**Effective hole mass, mean nearest-neighbour distance and effective electron mass of crystals that contain oxygen**

For 10 crystals that contain oxygen we calculated effective hole mass, mean nearest-neighbour distance and effective electron mass with r2SCAN+D3(BJ)-ATM, using the unnamed code, and collected the results in the table.

| crystal | structure | hole mass (mₑ) | mean nearest-neighbour distance (Å) | electron mass (mₑ) |
|---|---|---|---|---|
| LaTaSiGeO8 | I-4m2 | 1.22 | 1.780 | 2.412 |
| ZnSiO3 | R3c | 1.98 | 1.814 | 0.346 |
| LuYV2O8 | I-4 | 2.15 | 1.821 | 2.669 |
| ZrSi2GeO8 | Pm | 1.68 | 1.831 | 0.764 |
| ZrHf2Si4SnO16 | Immm | 1.63 | 1.837 | 0.794 |
| HfSiGeSnO8 | Imm2 | 1.57 | 1.856 | 0.328 |
| LaY3Al4O12 | Im-3m | 0.80 | 2.001 | 0.494 |
| SrCaTi2O6 | Amm2 | 1.23 | 2.017 | 0.666 |
| Ag8S3O | F-43m | 0.59 | 2.217 | 0.386 |
| LaAgSeO | P3m1 | 0.26 | 2.458 | 0.180 |

The mean nearest-neighbour distance ranges from 1.780 Å for LaTaSiGeO8 up to 2.458 Å for LaAgSeO. Crystals with a larger effective hole mass mostly have a smaller mean nearest-neighbour distance. An exception appears with ZrSi2GeO8 (effective hole mass 1.68 mₑ, mean nearest-neighbour distance 1.831 Å) and LaTaSiGeO8 (effective hole mass 1.22 mₑ, mean nearest-neighbour distance 1.780 Å): the crystal with the larger effective hole mass, ZrSi2GeO8, has the larger mean nearest-neighbour distance.